### Table of substitution energy and change in volume per atom for point defects in crystals that contain carbon

The table lists substitution energy and change in volume per atom for 19 point defects in crystals that contain carbon, calculated at the PET-OMat-S level with UPET.

| crystal | crystal structure | defect | substitution energy (eV) | change in volume (%) |
|---|---|---|---|---|
| SnGeSiC | P3m1 | Sb-doped, cell of 36 atoms | 1.0 | 0.477 |
| Zr2HfCN2 | I4mm | Mo-doped, cell of 30 atoms | 2.9 | −0.863 |
| NbMoCN | R3m | W-doped, cell of 28 atoms | 0.3 | −0.197 |
| Ti2GeC | P6_3/mmc | Mo-doped, cell of 32 atoms | 1.1 | −0.262 |
| Si4GeC3 | P-43m | P-doped, cell of 32 atoms | −2.0 | −1.472 |
| Si3GeC4 | P3m1 | B-doped, cell of 32 atoms | 1.8 | 1.603 |
| HfMoSi2C4 | P3m1 | Fe-doped, cell of 32 atoms | 0.2 | −1.545 |
| Y2C3N6 | C2/m | Se-doped, cell of 33 atoms | 3.7 | 4.952 |
| SiSnC2 | P3m1 | Sb-doped, cell of 32 atoms | 2.3 | 2.127 |
| TiTaCN | R3m | Bi-doped, cell of 28 atoms | 7.2 | 3.604 |
| HfTa3C4 | Pm-3m | N-doped, cell of 32 atoms | −0.9 | −0.078 |
| ZrSiC2 | P6_3mc | La-doped, cell of 32 atoms | 2.5 | 2.358 |
| Si4SnC5 | R3m | In-doped, cell of 40 atoms | 3.5 | 2.569 |
| SiC | I-4m2 | N-doped, +1% biaxial strain in the (001) plane, cell of 54 atoms | −1.3 | −0.322 |
| Ti2AlC | P6_3/mmc | Zr-doped, cell of 32 atoms | 0.4 | 1.620 |
| Si3GeC2 | Cmc2_1 | N-doped, cell of 24 atoms | 0.1 | 0.213 |
| Zr5Sn2C3 | R-3m | B-doped, cell of 30 atoms | 0.9 | 0.771 |
| Zr2CS | P6_3/mmc | Si-doped, cell of 32 atoms | 2.2 | 3.007 |
| HfTiC2 | R-3m | N-doped, cell of 28 atoms | −2.3 | −0.409 |

The change in volume per atom tends to follow the substitution energy: a higher substitution energy usually comes with a larger change in volume per atom. The tendency does not hold for Mo-doped Zr2HfCN2 and Zr-doped Ti2AlC. With a higher substitution energy (2.9 eV against 0.4 eV), Mo-doped Zr2HfCN2 still has a smaller change in volume per atom (−0.863 % against 1.620 %). The mean change in volume per atom is −0.724 % for the 4 crystals that contain hafnium and 1.403 % for all others. The defects are neutral, and their energies are for atoms exchanged with the pure elements.